**The density, formation energy and volume per atom of crystals of space group Cm**

This table gives calculated values of the density, formation energy and volume per atom for 9 crystals of space group Cm. The calculations were carried out with PBE+D3(BJ) in the unnamed plane-wave code. Unlike the other columns, the mean atomic mass is not calculated but is fixed by the chemical formula.

| crystal | density (g/cm³) | formation energy (eV/atom) | mean atomic mass (u) | volume per atom (Å³) |
|---|---|---|---|---|
| Al2PBr | 2.6 | −0.378 | 41 | 25.9 |
| Al2AsBr | 3.2 | −0.321 | 52 | 27.1 |
| Al2SbBr | 3.8 | −0.166 | 64 | 27.8 |
| Be2IBr3 | 3.7 | −1.079 | 64 | 28.6 |
| In2SeS | 5.1 | −0.535 | 85 | 27.8 |
| Al2BiBr | 5.0 | −0.118 | 86 | 28.2 |
| GaSb3Te2Se4 | 6.3 | −0.248 | 101 | 26.6 |
| In2Bi2As3Br3 | 6.4 | −0.377 | 111 | 28.9 |
| Bi3Sb3Te5Se4 | 7.1 | −0.256 | 130 | 30.3 |

The volume per atom ranges from 25.9 Å³ for Al2PBr to 30.3 Å³ for Bi3Sb3Te5Se4. In general, the volume per atom is larger where the mean atomic mass is higher, with some exceptions. Not every pair follows this rule. With 101 u against 64 u, GaSb3Te2Se4 has a higher mean atomic mass than Be2IBr3, but its volume per atom is smaller: 26.6 Å³ compared with 28.6 Å³. If the table is divided into the 3 crystals that contain bismuth and the others, the mean volume per atom of the two groups is 29.1 Å³ and 27.3 Å³ respectively. The volume per atom increases steadily along the series Al2PBr 25.9 Å³, Al2AsBr 27.1 Å³, Al2SbBr 27.8 Å³, Al2BiBr 28.2 Å³, in which one element is replaced by the next one down its group.

Whether all of these crystals can be prepared is not something calculations of this kind can show. Some of them have so far been described only in theory.